The table below lists the effective electron mass, volume per atom, effective hole mass and minimum direct gap of 10 crystals of three elements, which I calculated with revTPSS in VASP 6.6.1.

```
crystal,structure,electron mass (mₑ),volume per atom (Å³),hole mass (mₑ),minimum direct gap (eV)
Sr3SbAs,Pm-3m,0.05,39.540,0.10,0.3
RbMgBi,P4/nmm,0.07,36.360,0.41,0.5
GaAlAs2,R3m,0.07,22.886,0.17,1.2
GaIn3S6,R3,0.08,21.312,0.67,0.8
CsLuS2,R-3m,0.40,25.504,0.48,2.6
TaTl3Se4,I-43m,0.57,30.761,0.75,2.2
ScAuO2,P6_3/mmc,0.60,13.943,0.64,2.1
Ba2Ta2O7,Fd-3m,0.80,14.823,1.08,1.2
ZrTi3O8,Immm,1.02,11.208,2.24,2.2
Na3TaS4,I-43m,1.24,22.751,0.85,2.3
```

On the whole, the effective electron mass is smaller where the volume per atom is larger. Na3TaS4 and ScAuO2 go against this. Na3TaS4 has the larger volume per atom of the two, 22.751 Å³ compared with 13.943 Å³, but its effective electron mass, 1.24 mₑ, is larger than the 0.60 mₑ of ScAuO2.

Similar volume per atom does not mean similar effective electron mass here: GaAlAs2 (22.886 Å³, 0.07 mₑ) and Na3TaS4 (22.751 Å³, 1.24 mₑ). Averaged over the 3 crystals that contain oxygen, the volume per atom is 13.325 Å³. For the rest it is 28.445 Å³.